**Crystals that contain antimony: density, volume per atom and formation energy**

Values of density, volume per atom and formation energy for 17 crystals that contain antimony. They were calculated in VASP with PBE. The column for mean atomic mass is not computed. It is taken from the chemical formula.

```
crystal	density (g/cm³)	volume per atom (Å³)	formation energy (eV/atom)	mean atomic mass (u)
Ti4Al2BiSb (Pmm2)	6.5	18.4	-0.1833	72.0
InCoAgSb (Pmn2_1)	8.2	20.3	0.0967	100.8
Al6SbAs2P3 (C2)	3.2	23.1	-0.4702	43.9
In2Au4Pd3Sb3 (P3m1)	10.0	23.7	-0.0210	141.8
GaIn3Au3Sb (R3m)	9.8	23.9	-0.1051	140.9
Ge2Sb2S5 (Cm)	4.0	25.2	-0.2044	61.0
InBSb2 (P3m1)	5.8	26.5	0.4434	92.3
Al2SbAs (Pmn2_1)	3.9	26.7	-0.3038	62.7
HgSb3 (I4/mmm)	8.7	27.0	0.2247	141.5
SrZn2Sb2 (P-3m1)	5.5	27.9	-0.4809	92.4
Ga6Sb5As (Cm)	5.3	28.9	-0.1770	91.8
In6SbAs4P (Pm)	5.2	30.2	-0.2029	95.1
SnSb7 (R-3)	6.6	30.5	0.1060	121.4
AuSn2SbTe5 (P3m1)	7.2	30.6	-0.1320	132.7
Al3In3Sb4As2 (Cm)	4.8	30.9	-0.1539	88.5
In4SbAs3 (Amm2)	5.3	31.3	-0.1928	100.7
Al2In3Sb5 (C2)	5.0	33.8	-0.1386	100.7
```

For density, the top value is 10.0 g/cm³, for In2Au4Pd3Sb3. The bottom value is 3.2 g/cm³, for Al6SbAs2P3. There is a tendency here. Crystals with a higher mean atomic mass usually have a higher density.

An example that breaks the trend is Al2In3Sb5, whose mean atomic mass of 100.7 u is higher than the 72.0 u of Ti4Al2BiSb, but whose density of 5.0 g/cm³ is lower than the 6.5 g/cm³ of Ti4Al2BiSb. Al2In3Sb5: heavier atoms than Ti4Al2BiSb, yet less dense. Cause: volume per atom 33.8 Å³ against 18.4 Å³. The 3 crystals that contain gold have a mean density of 9.0 g/cm³. The others have a mean density of 5.6 g/cm³.